**Calculated minimum direct gap and surface energy for films that contain indium**

This table reports the minimum direct gap and surface energy of 9 films that contain indium, calculated with PBEsol using GPAW.

| crystal | crystal structure | film | minimum direct gap (eV) | surface energy (J/m²) |
|---|---|---|---|---|
| AlInAsP(010) | Cc | 4.1 Å | 1.95 | 0.617 |
| Al2GaIn2As5(010) | Cm | 4.1 Å | 1.78 | 0.553 |
| GaIn2Sb3(100) | Imm2 | 4.5 Å | 1.30 | 0.405 |
| GaIn2AsP2(100) | Imm2 | 8.2 Å | 1.27 | 0.689 |
| InCuO2(11-20) | P3m1 | 3.4 Å | 0.99 | 0.566 |
| InAlSb2(11-20) | R3m | 11.2 Å | 0.76 | 0.521 |
| In2O3(100) | C2/m | 11.6 Å | 0.74 | 0.897 |
| In2PN(11-20) | P3m1 | 7.6 Å | 0.69 | 0.478 |
| GaIn3Sb2As2(010) | Cm | 6.6 Å | 0.50 | 0.532 |

No clear relation between the minimum direct gap and the surface energy is apparent in this table. Splitting the table into the 3 crystals that contain aluminium and the rest gives mean values of minimum direct gap of 1.50 eV and 0.92 eV, respectively.